In this experiment 15 crystals of space group P6/mmm were calculated with r2SCAN+rVV10 in the unnamed plane-wave code, and their mean nearest-neighbour distance and density are set out below. The column of mean atomic mass derives from the formula alone, not from the calculations.

| crystal | mean nearest-neighbour distance (Å) | mean atomic mass (u) | density (g/cm³) |
|---|---|---|---|
| Ti | 2.69 | 48 | 4.710 |
| CuC6 | 1.56 | 19 | 3.688 |
| NiC6 | 1.55 | 19 | 3.788 |
| LaZn3C2 | 2.39 | 60 | 7.326 |
| AgC6 | 1.68 | 26 | 3.248 |
| NbSi2 | 2.56 | 50 | 5.703 |
| ZnC6 | 1.72 | 20 | 2.226 |
| Mn3CdGe2 | 2.54 | 70 | 6.813 |
| LaPd5 | 2.74 | 112 | 10.222 |
| MoO3 | 1.89 | 36 | 4.036 |
| ZrCo6Ge6 | 2.42 | 68 | 8.792 |
| ScZn3C2 | 2.31 | 44 | 6.096 |
| LaIr3Pb2 | 2.82 | 188 | 14.891 |
| WO3 | 1.90 | 58 | 6.476 |
| TiB2 | 1.95 | 23 | 4.535 |

LaIr3Pb2 shows the largest mean nearest-neighbour distance in the table (2.82 Å), NiC6 the smallest (1.55 Å). Sorting the table by mean atomic mass shows the mean nearest-neighbour distance increasing for the most part. An exception is LaZn3C2: its mean atomic mass is higher than that of Ti (60 u against 48 u), yet its mean nearest-neighbour distance is smaller (2.39 Å against 2.69 Å).